We calculated the band gap and formation energy of 13 crystals that contain magnesium at the PBE level with VASP 6.6.1. The values are listed in the table below.

```
crystal,structure,band gap (eV),formation energy (eV/atom)
RbMg2BO3F2,R32,4.402,-2.8132
Mg4ScNbO8,I-4,3.535,-2.7557
LaYMgO4,I4mm,2.829,-3.1389
Mg4PBr5,P-62m,1.877,-1.2493
Mg3ZrSn2O9,P-3m1,1.375,-1.9221
Ca2MgCdO4,P3m1,1.334,-2.3232
Mg2ZnCdO4,Imm2,0.657,-1.8633
Mg4SiSn3N8,R3m,0.000,-0.3674
MgNb2Se6,P4_2/mnm,0.000,-0.6536
LiMg,WC type,0.000,-0.0333
MgAl2,Cmmm,0.000,0.0000
Mg2CrFe,P4/mmm,0.000,0.4279
MgMn4O8,F-43m,0.000,-1.8712
```

Across the table, the formation energy is highest for Mg2CrFe (0.4279 eV/atom) and lowest for LaYMgO4 (-3.1389 eV/atom). Crystals with a higher formation energy generally have a smaller band gap, although the trend is not without exceptions. Mg4PBr5 and Ca2MgCdO4 depart from this trend: Mg4PBr5 has the higher formation energy (-1.2493 eV/atom against -2.3232 eV/atom), yet its band gap is larger (1.877 eV against 1.334 eV). A mean formation energy of -2.3839 eV/atom is found for the 7 crystals that contain oxygen, and a mean of -0.3126 eV/atom for all others.

No conclusion about the synthesis of these crystals can be drawn from calculations of this type, and some of the structures exist only on paper.